I ran r2SCAN calculations in VASP 6.6.1 for 10 crystals that contain arsenic. The table gives the resulting band gap and mean nearest-neighbour distance for each of them.

| crystal | structure | band gap (eV) | mean nearest-neighbour distance (Å) |
|---|---|---|---|
| BAsPN | P3m1 | 0.000 | 1.81 |
| Cs2Al2As2O7 | Imm2 | 4.044 | 1.97 |
| B3Sb2As | P3m1 | 0.842 | 2.17 |
| GaInAsN | Pm | 0.000 | 2.19 |
| AlBSbAs | Pm | 0.000 | 2.29 |
| GaInBAs3 | Imm2 | 0.292 | 2.34 |
| Al2Ga2SbAs2P | Fmm2 | 1.131 | 2.43 |
| YAlAs2 | P3m1 | 1.309 | 2.54 |
| Al4SbAs2P | Cmmm | 0.000 | 2.60 |
| CaInAs | P6_3/mmc | 0.000 | 3.07 |

Among these crystals, knowing the band gap tells me little about the mean nearest-neighbour distance.

Calculations of this kind do not tell us whether all of these crystals can be made, and some of them exist only on paper.